Here 10 crystals that contain arsenic appear with their mean nearest-neighbour distance, elastic constant C12 and Debye temperature, each computed with r2SCAN using VASP.

| crystal | structure | mean nearest-neighbour distance (Å) | C12 (GPa) | elastic Debye temperature (K) |
|---|---|---|---|---|
| LaAs | rock salt | 3.099 | 25.47 | 289.53 |
| InBAs2 | P-4m2 | 2.284 | 30.27 | 357.53 |
| BaAgAs | P6_3/mmc | 2.945 | 35.43 | 246.06 |
| Al2SbAs | P3m1 | 2.522 | 41.25 | 338.24 |
| InAs | wurtzite | 2.643 | 42.21 | 246.04 |
| AlB2As3 | P3m1 | 2.132 | 42.22 | 542.65 |
| GaB2As3 | P3m1 | 2.129 | 43.52 | 515.53 |
| PdAs2 | Pa-3 | 2.454 | 58.00 | 364.02 |
| PtAs2 | Pa-3 | 2.448 | 64.04 | 384.32 |
| Al3AsPN | P3m1 | 2.150 | 76.63 | 486.57 |

- The table shows a tendency for the Debye temperature to decrease as the mean nearest-neighbour distance increases.
- LaAs breaks the pattern relative to InAs. Its mean nearest-neighbour distance is larger (3.099 Å against 2.643 Å), and still its Debye temperature is higher (289.53 K against 246.04 K).
- The 3 crystals that contain boron have a mean Debye temperature of 471.90 K, the others one of 336.40 K.
- The Debye temperature peaks at 542.65 K for AlB2As3 and bottoms out at 246.04 K for InAs.